### The electron affinity and minimum direct gap of films that contain arsenic

This table gives 11 films that contain arsenic and their electron affinity and minimum direct gap. All values come from r2SCAN calculations run in VASP 6.6.1. All structures were first relaxed with PBE. The values were then calculated on these structures.

| crystal | crystal structure | film | electron affinity (eV) | minimum direct gap (eV) |
|---|---|---|---|---|
| AlGaSbAs(11-20) | R3m | 10.6 Å | 4.3 | 1.10 |
| AlIn2Sb2As(11-20) | P3m1 | 9.0 Å | 3.9 | 1.27 |
| In5As2P3(11-20) | R3m | 8.6 Å | 4.0 | 1.34 |
| Al2Ga2InAs5(010) | Cm | 4.1 Å | 3.6 | 2.10 |
| Al2AsP(11-20) | R3m | 11.9 Å | 4.3 | 1.83 |
| PbSbAsO6(11-20) | P312 | 7.8 Å | 4.7 | 2.91 |
| Ga5As4P(11-20) | R3m | 6.0 Å | 4.7 | 0.88 |
| Ga3As2N(100) | Imm2 | 5.7 Å | 4.4 | 1.25 |
| AlAs(110) | zinc blende | 10.1 Å | 4.5 | 1.60 |
| In5As3P2(11-20) | R3m | 4.3 Å | 3.5 | 1.96 |
| Al2GaAs3(100) | – | 10 Å, As at the surface | 4.3 | 1.53 |

These crystals show no clear trend in the minimum direct gap with the electron affinity.